For 12 films that contain tungsten I calculated the surface energy and mean nearest-neighbour distance with PET-MAD-S 1.6, using UPET. The results are in the table below.

```
crystal,crystal structure,film,surface energy (J/m²),mean nearest-neighbour distance (Å)
TaWMo(010),Cmmm,20.3 Å,3.23,2.72
WMo(100),C2/m,8.9 Å,3.25,2.66
Nb2W2Mo(100),C2/m,13.2 Å,3.41,2.65
TiW2(0001),CdI2 type,11.0 Å,4.05,2.62
Nb2W3(010),Fmmm,4.5 Å,2.94,2.62
Ta2WMo2(100),C2/m,6.5 Å,3.10,2.62
WMo3(010),Cmmm,4.5 Å,2.97,2.57
NbWSi4(001),I4_1/amd,12.0 Å,2.07,2.55
WP2(100),C2/m,14.9 Å,1.58,2.41
W6C5(010),C2/m,9.1 Å,2.88,2.12
TaWO4(100),Cmmm,3.5 Å,1.47,1.95
WSiC2(11-20),R3m,7.8 Å,2.40,1.88
```

Where the surface energy is higher, the mean nearest-neighbour distance is usually larger too. One case against the trend: for TiW2(0001) the surface energy is 4.05 J/m² and the mean nearest-neighbour distance is 2.62 Å, for TaWMo(010) the surface energy is 3.23 J/m² and the mean nearest-neighbour distance is 2.72 Å. The higher surface energy here comes with the smaller mean nearest-neighbour distance.